Values of distance to the site's neighbours, density of states near the Fermi level and change in volume per atom are given for 10 point defects in crystals that contain nitrogen. All were obtained from r2SCAN calculations performed with the unnamed code.

| crystal | crystal structure | defect | mean distance to neighbours (Å) | DOS within 0.4 eV of the Fermi level (states/eV per atom) | change in volume (%) |
|---|---|---|---|---|---|
| Ta3Nb3C2N4 | Cm | 25% Si | 2.371 | 0.355 | 4.410 |
| WMoN2 | P6_3/mmc | Cl-doped, cell of 32 atoms | 2.360 | 0.440 | 3.183 |
| Hf3TaNb2N6 | P3m1 | 5.56% S | 2.396 | 0.300 | 2.529 |
| VW2N3 | Amm2 | 10% Sn | 2.309 | 0.461 | 2.123 |
| ZrHf2Ta3N6 | P3m1 | S-doped, cell of 48 atoms | 2.385 | 0.287 | 2.017 |
| HfTiN2 | Pmmn | Zr-doped, cell of 32 atoms | 2.230 | 0.319 | 1.626 |
| MoN | P6_3/mmc | 25% O | 2.285 | 0.543 | 1.381 |
| ZrHfTiN3 | Imm2 | C-doped, cell of 30 atoms | 2.210 | 0.373 | 0.551 |
| ZrMoN2 | P-6m2 | B-doped, cell of 36 atoms | 2.292 | 0.460 | 0.507 |
| HfN | rock salt | 6.25% Zr | 2.304 | 0.288 | 0.279 |

A larger distance to the site's neighbours tends to accompany a larger change in volume per atom, though not in every case. HfN with 6.25% Zr and Zr-doped HfTiN2 are one exception. HfN with 6.25% Zr has the larger distance to the site's neighbours of the two, 2.304 Å compared with 2.230 Å, while its change in volume per atom, 0.279 %, is smaller than that of Zr-doped HfTiN2, 1.626 %. Among the crystals, the 3 that contain tantalum average 2.384 Å in distance to the site's neighbours, against 2.284 Å for the remainder.